Calculations with SevenNet-0 in SevenNet gave the Young's modulus and mean nearest-neighbour distance of the 6 crystals that contain lithium in this table.

\begin{tabular}{lrrr}
\hline
crystal & structure & Young's modulus (GPa) & mean nearest-neighbour distance (Å) \\
\hline
LiAgCl2 & Pmn2\_1 & 16.36 & 2.45 \\
Li3Bi & Fm-3m & 22.24 & 2.90 \\
LiSc2Co & Heusler & 45.60 & 2.80 \\
Li5In3O4 & C2/m & 50.76 & 2.03 \\
Li7AgO4 & Cm & 92.50 & 1.99 \\
Li2Ta3NbAg2O12 & R3 & 116.81 & 2.00 \\
\hline
\end{tabular}

Crystals with a higher Young's modulus mostly have a smaller mean nearest-neighbour distance. Li3Bi and LiAgCl2 go against it. Although the Young's modulus of Li3Bi (22.24 GPa) is higher than that of LiAgCl2 (16.36 GPa), its mean nearest-neighbour distance (2.90 Å) is larger than the 2.45 Å of LiAgCl2.